Calculated densities of states near the Fermi level for crystals that contain niobium

The table below covers 10 crystals that contain niobium. The densities of states near the Fermi level in it were calculated with revPBE, using PySCF 2.15.1. One thing to keep in mind: the structures were relaxed beforehand with a different method, PBEsol. The mean atomic mass isn't something we calculated. It follows directly from the formula.

```
crystal	structure	DOS within 0.2 eV of the Fermi level (states/eV per atom)	mean atomic mass (u)
NbVN2	Pmm2	0.133	43.0
NbC	P6_3mc	0.562	52.5
NbC	rock salt	0.359	52.5
TaNbN2	Pmm2	0.058	75.5
TiNbRuMo	F-43m	0.740	84.4
TiNbRhMo	F-43m	0.521	84.9
Nb3Ga	Pm-3n	1.475	87.1
Nb3W	Pmma	1.045	115.6
Nb3Au	Pm-3n	1.439	118.9
Ta2NbRu3	P4/mmm	0.741	126.3
```

So mean atomic mass and density of states near the Fermi level tend to rise together, and a higher mean atomic mass generally means a higher density of states near the Fermi level. Not every crystal fits, though. Ta2NbRu3 has a mean atomic mass of 126.3 u against 87.1 u for Nb3Ga, but its density of states near the Fermi level, at 0.741 states/eV per atom, is lower than the 1.475 states/eV per atom of Nb3Ga. Among these crystals, Nb3Ga has the highest density of states near the Fermi level, 1.475 states/eV per atom, while TaNbN2 has the lowest, 0.058 states/eV per atom.